For 12 crystals that contain tellurium we calculated the elastic constant C33, density and elastic constant C11 with PET-OMAD-S, using UPET 0.3.1, and collected the results in the table below.

```json
[
  {"crystal": "ZrTe (WC type)", "C33 (GPa)": 210, "density (g/cm³)": 7.8, "C11 (GPa)": 144},
  {"crystal": "Cd2TeS (R-3m)", "C33 (GPa)": 91, "density (g/cm³)": 6.9, "C11 (GPa)": 89},
  {"crystal": "TaTe4 (P4/mcc)", "C33 (GPa)": 84, "density (g/cm³)": 8.0, "C11 (GPa)": 81},
  {"crystal": "Zn2HgTe2Se (P3m1)", "C33 (GPa)": 88, "density (g/cm³)": 6.5, "C11 (GPa)": 79},
  {"crystal": "In2TeS (R-3m)", "C33 (GPa)": 68, "density (g/cm³)": 6.4, "C11 (GPa)": 76},
  {"crystal": "Cd8TeSe3S4 (P3m1)", "C33 (GPa)": 86, "density (g/cm³)": 5.3, "C11 (GPa)": 73},
  {"crystal": "Hg5Te2Se2S (R3m)", "C33 (GPa)": 76, "density (g/cm³)": 7.9, "C11 (GPa)": 66},
  {"crystal": "TlBiTeSe (R3m)", "C33 (GPa)": 40, "density (g/cm³)": 8.3, "C11 (GPa)": 64},
  {"crystal": "Zn2CdHgTe4 (P3m1)", "C33 (GPa)": 83, "density (g/cm³)": 6.4, "C11 (GPa)": 64},
  {"crystal": "YTlTe2 (R-3m)", "C33 (GPa)": 54, "density (g/cm³)": 6.9, "C11 (GPa)": 62},
  {"crystal": "HgTe (P3_121)", "C33 (GPa)": 52, "density (g/cm³)": 9.1, "C11 (GPa)": 46},
  {"crystal": "KLiTe (P6_3/mmc)", "C33 (GPa)": 19, "density (g/cm³)": 3.2, "C11 (GPa)": 42}
]
```

As a rule, the elastic constant C11 is higher where the elastic constant C33 is higher. This is a tendency, not a strict law. Zn2CdHgTe4 and In2TeS go against this tendency. Zn2CdHgTe4 has the higher elastic constant C33 of the two (83 GPa against 68 GPa), yet its elastic constant C11 (64 GPa) is lower than that of In2TeS (76 GPa). The elastic constant C11 ranges from 42 GPa for KLiTe to 144 GPa for ZrTe.